**Calculated density and volume per atom of crystals that contain titanium**

The table below collects the calculated density and volume per atom of 10 crystals that contain titanium, obtained with PBE in VASP.

```
crystal                    density (g/cm³)  volume per atom (Å³)
Hf3TiW8 (R3m)                         15.6                18.175
TiTaCo2Si2 (P2_1/m)                    8.5                13.171
TiMoB2 (I4_1md)                        6.6                10.342
TiNbSe4 (P-4m2)                        5.8                21.859
TiSe2 (P4_2/nmc)                       5.3                21.552
SrTiO3 (cubic perovskite)              5.0                12.244
MgTiCu2O4 (P-6m2)                      4.7                11.612
TiTe (zinc blende)                     4.5                32.416
MgTi2CoO6 (R3)                         4.4                10.459
Li2Ti (P6_3/mmc)                       2.0                17.128
```

Across these crystals, the volume per atom does not follow the density in any evident way. The relation used here is simple: density is the mean atomic mass divided by the volume per atom, converted from u per Å³ to g/cm³ by a factor of 1.6605. At the top of the range in density stands Hf3TiW8 with 15.6 g/cm³, while Li2Ti, with 2.0 g/cm³, sits at the bottom.